Crystals of three elements: minimum direct gaps

For 19 crystals of three elements, the following table gives the minimum direct gaps as calculated with WC in SIESTA. Before these calculations, all structures were relaxed with PBEsol. The mean atomic mass is not a result of the calculations. It follows directly from the formula.

```
crystal                    minimum direct gap (eV)  mean atomic mass (u)
Li8SiO6 (P6_3cm)                             4.588                  12.0
Mg2SiO4 (spinel)                             4.847                  20.1
NaAlO2 (Fd-3m)                               1.489                  20.5
Si4GeC5 (R3m)                                2.614                  24.5
ZrTiO4 (P-4m2)                               2.430                  33.8
Ca2Nb2O7 (Fd-3m)                             1.596                  34.4
AlGa2N3 (P3m1)                               2.442                  34.7
CdSe2O5 (C2/c)                               3.138                  43.8
TaAlO4 (P-4m2)                               2.957                  45.3
SrZrO3 (Cmcm)                                3.499                  45.4
LaScO3 (cubic perovskite)                    2.759                  46.4
CsAlO2 (Fd-3m)                               4.368                  48.0
HfTiO4 (P-4m2)                               2.416                  48.4
Zr2HfO6 (P-3m1)                              3.660                  50.8
K2Hf2O5 (Pnna)                               4.419                  57.2
Y2SeO2 (I4/mmm)                              2.485                  57.8
ScBiO3 (Pnma)                                2.798                  60.4
LaLuO3 (P3m1)                                3.686                  72.4
TaNbN2 (Pc)                                  0.735                  75.5
```

The mean atomic mass does not follow the minimum direct gap in any obvious way across this set of crystals. If we split the table, the 16 crystals that contain oxygen come to a mean minimum direct gap of 3.196 eV, against 1.930 eV for all others.